Values of ionisation energy, minimum direct gap and electron affinity for films that contain magnesium

With PBE+D3(BJ) in GPAW, the ionisation energy, minimum direct gap and electron affinity were calculated for 9 films that contain magnesium, and the table collects the results. The geometries come from an earlier relaxation with PBE.

```
crystal          crystal structure                    film  ionisation energy (eV)  minimum direct gap (eV)  electron affinity (eV)
MgSnAs2(11-20)                   –  9 Å, As at the surface                    5.08                      0.6                   4.522
MgCd2Te3(11-20)               P3m1                   7.0 Å                    5.41                      1.8                   3.610
MgTe2(111)                    Pa-3                  12.3 Å                    5.52                      0.7                   4.837
Mg2TeS(10-10)                    –   7 Å, S at the surface                    5.65                      1.5                   4.163
Mg2TeSe(10-10)                   –  7 Å, Se at the surface                    5.82                      1.6                   4.202
MgTe(10-10)               wurtzite                  12.0 Å                    5.82                      2.4                   3.387
MgZnSe2(11-20)                P3m1                   6.2 Å                    6.01                      2.5                   3.541
MgZn2SeS2(100)               I-4m2                   8.0 Å                    6.04                      2.3                   3.728
Mg2SeS(11-20)                 P3m1                   6.2 Å                    6.06                      2.8                   3.281
```

The minimum direct gap ranges from 0.6 eV for MgSnAs2(11-20) to 2.8 eV for Mg2SeS(11-20). The electron affinity and the minimum direct gap tend to move in opposite directions across the table. The tendency does not hold for MgTe2(111) and MgSnAs2(11-20): the electron affinity of MgTe2(111) is larger (4.837 eV against 4.522 eV), but its minimum direct gap, 0.7 eV, is larger than that of MgSnAs2(11-20), 0.6 eV.